Mean nearest-neighbour distance and surface energy across a set of films with (110) faces

Using UPET 0.3.1 at the PET-MAD-S 1.6 level, we computed the mean nearest-neighbour distance and surface energy of 19 films with (110) faces. The table collects these results.

| crystal | crystal structure | film | mean nearest-neighbour distance (Å) | surface energy (J/m²) |
|---|---|---|---|---|
| In(110) | bcc | 13.5 Å | 3.22 | 0.3 |
| LaZn(110) | CsCl type | 13.3 Å | 3.17 | 0.8 |
| GeBiTe2(110) | P2/m | 9.2 Å | 2.90 | 0.1 |
| ScGa(110) | CsCl type | 14.2 Å | 2.89 | 1.2 |
| Li2MgCd(110) | Heusler | 9.5 Å | 2.87 | 0.7 |
| CsF(110) | rock salt | 8.5 Å | 2.84 | 0.3 |
| CdTe(110) | zinc blende | 6.9 Å | 2.79 | 0.3 |
| Ta(110) | bcc | 11.6 Å | 2.78 | 2.5 |
| Pd(110) | fcc | 8.4 Å | 2.70 | 1.9 |
| SrF2(110) | fluorite | 16.3 Å | 2.47 | 0.7 |
| GaCuSe2(110) | I-42d | 4.0 Å | 2.33 | 0.4 |
| GeSe2(110) | I-42d | 15.0 Å | 2.33 | 0.5 |
| YScN2(110) | P4/mmm | 7.1 Å | 2.27 | 1.1 |
| TaNbC2(110) | P4/mmm | 8.9 Å | 2.14 | 1.4 |
| TiTaC2(110) | P4/mmm | 10.9 Å | 2.14 | 1.8 |
| ZrTi2N3(110) | I4/mmm | 8.7 Å | 2.07 | 1.3 |
| TaC(110) | zinc blende | 11.9 Å | 2.05 | 2.5 |
| LaB6(110) | Pm-3m | 14.7 Å | 1.87 | 2.7 |
| CaB6(110) | Pm-3m | 5.8 Å | 1.83 | 3.4 |

In most cases, the crystal with the larger mean nearest-neighbour distance has the lower surface energy. The tendency does not hold for ScGa(110) and GaCuSe2(110). The mean nearest-neighbour distance of ScGa(110) is larger, 2.89 Å against 2.33 Å, but its surface energy, 1.2 J/m², is higher than that of GaCuSe2(110), 0.4 J/m². Compare CdTe(110) and Ta(110). The mean nearest-neighbour distance hardly differs (2.79 Å against 2.78 Å), while the surface energy differs clearly (0.3 J/m² against 2.5 J/m²).